Calculated mean nearest-neighbour distance and density of states near the Fermi level: crystals that contain titanium

In CP2K, we ran LDA calculations on 10 crystals that contain titanium. The table holds the resulting mean nearest-neighbour distance and density of states near the Fermi level.

```
crystal         structure  mean nearest-neighbour distance (Å)  DOS within 0.2 eV of the Fermi level (states/eV per atom)
TiN                   R3m                               2.0650                                                      0.200
LaTiO3   cubic perovskite                               2.1003                                                      0.340
TiGa3              I4/mmm                               2.6231                                                      0.341
TiGe2                Fddd                               2.5775                                                      0.342
Ti4CN3               C2/m                               2.0884                                                      0.347
TiNiSi4              Amm2                               2.4217                                                      0.524
KTiPI                 R3m                               2.7380                                                      0.587
TiGe2              I4/mmm                               2.7231                                                      0.609
TiMoH                  Cm                               1.8147                                                      0.657
Ti3MoN2              Imm2                               1.9957                                                      0.673
```

Of all crystals in the table, Ti3MoN2 has the highest density of states near the Fermi level (0.673 states/eV per atom), and TiN has the lowest density of states near the Fermi level (0.200 states/eV per atom). For these crystals, knowing the mean nearest-neighbour distance tells you little about the density of states near the Fermi level.